The table below lists the calculated distance to the site's neighbours and change in volume per atom of 19 point defects in crystals that contain aluminium. All values were obtained with PET-OMAD-S in UPET 0.3.1.

```
crystal	crystal structure	defect	mean distance to neighbours (Å)	change in volume (%)
Al4CuPt3	R3	25% Cd	2.708	5.228
Al3Ni	R-3m	8.33% Cd	2.633	2.670
AlGa2As2N	Imm2	Sn-doped, cell of 30 atoms	2.542	1.735
Al4NiCu3	P4/mmm	6.25% In	2.785	1.652
GaAlAs2	F-43m	12.5% Sn	2.606	1.369
Ti3Nb3Al2C4	P-3m1	11.1% Sc	2.219	0.885
Al2GaInP4	Pm	6.25% Ge	2.452	0.852
AlAs	Cmc2_1	Hg-doped, −1% biaxial strain in the (10-10) plane, cell of 32 atoms	2.588	0.798
Al3Ni2	R-3m	12.5% Cu	2.618	0.693
Al7GaP8	Pm	As-doped, cell of 32 atoms	2.436	0.679
Zr5Al2C3	R-3m	16.7% Sn	3.184	0.555
AlCuO2	R-3m	Zn-doped, cell of 28 atoms	1.910	0.529
Al3Rh2Ir	Cmmm	Ge-doped, cell of 24 atoms	2.563	0.400
Al3CuAg2	P3m1	Ga-doped, cell of 24 atoms	2.820	0.095
AlAgO2	P6_3/mmc	Au-doped, cell of 32 atoms	2.058	0.085
ZrAlNi	P-62m	Hf-doped, cell of 27 atoms	2.841	-0.205
Ti3AlC	Pm-3m	Ga-doped, cell of 40 atoms	2.917	-0.209
Hf5Al2C3	R-3m	Zn-doped, cell of 30 atoms	3.118	-0.269
Al3InO6	R3	Si-doped, cell of 40 atoms	1.822	-0.614
```

- The largest change in volume per atom in the table belongs to Al4CuPt3 with 25% Cd (5.228 %), and the smallest belongs to Si-doped Al3InO6 (−0.614 %).
- The change in volume per atom does not follow the distance to the site's neighbours in any evident way across this set.
- Of the entries, 4 crystals contain copper, and their mean change in volume per atom is 1.876 %, whereas the remaining crystals average 0.628 %.